The following table gathers the volume per atom, density and transverse speed of sound of 9 crystals that contain hafnium. All values come from calculations with PBEsol, carried out in SIESTA.

```
crystal        structure  volume per atom (Å³)  density (g/cm³)  transverse speed of sound (km/s)
HfMoN2             P-3m1                10.732             11.7                             4.193
Hf2SiN4           spinel                11.463              9.1                             4.023
HfSiC2              P3m1                13.036              7.3                             2.957
HfO2            fluorite                10.654             10.9                             2.899
HfSe           NiAs type                18.800             11.4                             2.858
HfSO               P2_13                14.897              8.4                             2.730
HfZn3AlGa2          C2/m                17.425              7.4                             2.657
HfCoSi      half-Heusler                15.686              9.4                             2.326
HfInAu      half-Heusler                21.686             12.5                             2.137
```

- In the table, HfMoN2 has the highest transverse speed of sound and HfInAu the lowest, with values of 4.193 km/s and 2.137 km/s respectively.
- In most cases, a crystal with a larger volume per atom has a lower transverse speed of sound, though this should be read as a tendency rather than a strict rule.
- Looking closely, Hf2SiN4 and HfO2 do not fit the pattern. The volume per atom is 11.463 Å³ for Hf2SiN4 and 10.654 Å³ for HfO2, while the transverse speed of sound is 4.023 km/s for Hf2SiN4 and 2.899 km/s for HfO2, so the transverse speed of sound of Hf2SiN4 is higher.
- The crystals HfSe and HfCoSi also go against the tendency. With 18.800 Å³ against 15.686 Å³, HfSe has the larger volume per atom of the two, but its transverse speed of sound (2.858 km/s) is higher than the 2.326 km/s of HfCoSi.
- The crystals HfMoN2 and HfO2 have nearly the same volume per atom, 10.732 Å³ and 10.654 Å³, yet their transverse speed of sound differs clearly, at 4.193 km/s for HfMoN2 and 2.899 km/s for HfO2.